We begin with a table of 9 crystals that contain carbon and their elastic constant C11, Poisson's ratio and Debye temperature. The values come from calculations with PET-OMat-S, carried out in UPET 0.3.1. The mean atomic mass follows from the formula alone, so it is not among the calculated results. These results do not establish that each crystal can be made. A few of them exist only as entries on paper.

```
crystal,C11 (GPa),Poisson's ratio,mean atomic mass (u),elastic Debye temperature (K)
TiW2CN2 (P-6m2),652.9,0.216,76,660
Nb5C6 (P6_3/mcm),414.8,0.276,49,622
Ta2CrCN2 (P-6m2),485.1,0.247,76,564
Hf3C2N (I4/mmm),478.8,0.205,96,531
ZrCrSiC (R3m),208.7,0.369,46,384
Hf2SiC (R-3m),268.6,0.315,99,338
TaC (zinc blende),280.4,0.379,96,314
GeSn2C (P6_3mc),93.1,0.298,81,261
VInGeC (R3m),76.5,0.439,63,163
```

If we compare the elastic constant C11 with the Debye temperature, we see a general tendency for a higher elastic constant C11 to come with a higher Debye temperature. An exception is TaC. Its elastic constant C11 (280.4 GPa) is higher than that of ZrCrSiC (208.7 GPa), while its Debye temperature (314 K) is lower than that of ZrCrSiC (384 K). The Debye temperature of TiW2CN2, 660 K, is the highest in the table, while that of VInGeC, 163 K, is the lowest. Among the crystals, 3 contain nitrogen. Their mean Debye temperature is 585 K, against 347 K for the other crystals.